This page collects the densities of states near the Fermi level of 11 crystals of space group I4/mmm, as calculated with PBE in Quantum ESPRESSO 7.5. For the structures, we used geometries relaxed with PBEsol. No calculation is needed for the mean atomic mass, which is fixed by the chemical formula.

| crystal | mean atomic mass (u) | DOS within 0.2 eV of the Fermi level (states/eV per atom) |
|---|---|---|
| VNi3 | 56.8 | 0.662 |
| NaYBi | 107.0 | 0.621 |
| SrCd4 | 107.5 | 0.521 |
| W3Mo2 | 148.7 | 0.520 |
| Hf4CN2 | 107.7 | 0.463 |
| AlRe2 | 133.1 | 0.451 |
| Re2Si | 133.5 | 0.409 |
| InPd3 | 108.5 | 0.409 |
| MgAg3 | 87.0 | 0.284 |
| TaGa3 | 97.5 | 0.200 |
| CoNi2Si6 | 38.3 | 0.150 |

The table shows no clear relationship between the mean atomic mass and the density of states near the Fermi level. The density of states near the Fermi level ranges from 0.150 states/eV per atom for CoNi2Si6 up to 0.662 states/eV per atom for VNi3. The mean atomic mass of NaYBi and of InPd3 is nearly identical, at 107.0 u and 108.5 u, yet the density of states near the Fermi level is 0.621 states/eV per atom for NaYBi and 0.409 states/eV per atom for InPd3.